### The formation energy and mean nearest-neighbour distance of crystals of space group I4/mcm from calculation

The table lists the formation energy and mean nearest-neighbour distance of 11 crystals of space group I4/mcm, calculated with LDA in Quantum ESPRESSO. The mean atomic mass is not a calculated result but follows directly from the chemical formula.

```
crystal  mean atomic mass (u)  formation energy (eV/atom)  mean nearest-neighbour distance (Å)
KHF2                     19.5                      −2.516                                1.517
LaAlO3                   42.8                      −3.733                                2.008
SrTiO3                   36.7                      −3.582                                2.061
Al2Cu                    39.2                      −0.194                                2.480
Ta2Si                   130.0                      −0.581                                2.569
NaGaSe2                  62.7                      −0.832                                2.593
AlInSe2                  74.9                      −0.211                                2.747
NaGaTe2                  87.0                      −0.566                                2.805
KAlTe2                   80.3                      −0.793                                2.825
KInTe2                  102.3                      −0.695                                2.989
ZnSnTe2                 109.8                       0.105                                3.013
```

Ordered by mean atomic mass, the crystals fall roughly into the same order of mean nearest-neighbour distance. Ta2Si is an exception: its mean atomic mass is higher than that of KAlTe2 (130.0 u against 80.3 u), yet its mean nearest-neighbour distance is smaller (2.569 Å against 2.825 Å). No crystal in the table exceeds ZnSnTe2 in mean nearest-neighbour distance, at 3.013 Å, and none falls below KHF2, at 1.517 Å.